## Computed volume per atom and maximum atomic spin moment of crystals of space group R3m

The table lists the volume per atom and maximum atomic spin moment of 9 crystals of space group R3m, which we calculate with PBEsol in VASP. The mean atomic mass does not come from the calculations. It follows from the formula.

| crystal | volume per atom (Å³) | max. spin moment of an atom (μB) | mean atomic mass (u) |
|---|---|---|---|
| Ti3Co8W | 11.655 | 0.0 | 67 |
| Zn4CuO5 | 11.702 | 0.2 | 41 |
| MgAl3GaCuO8 | 9.710 | 0.6 | 26 |
| CrAgSe2 | 20.241 | 2.9 | 79 |
| Cr3Fe2O8 | 10.370 | 3.6 | 30 |
| MnZnSeS | 17.333 | 4.2 | 58 |
| SrEuNF | 17.504 | 6.5 | 68 |
| GdYPt2Sb2 | 23.407 | 6.8 | 147 |
| GdYPt2Sn2 | 23.785 | 6.9 | 146 |

Sorting by volume per atom, we find that the mean atomic mass mostly rises along with it. A comparison of Zn4CuO5 and Ti3Co8W runs against this tendency. Zn4CuO5 has the larger volume per atom of the two (11.702 Å³ against 11.655 Å³), while its mean atomic mass (41 u) is lower than that of Ti3Co8W (67 u). GdYPt2Sn2 gives the largest volume per atom, 23.785 Å³. At the other end, MgAl3GaCuO8 gives 9.710 Å³. The 3 crystals that contain oxygen have a mean volume per atom of 10.594 Å³, and the others have one of 18.988 Å³. These results say nothing about whether all the crystals can be made. Some of them have never left the page.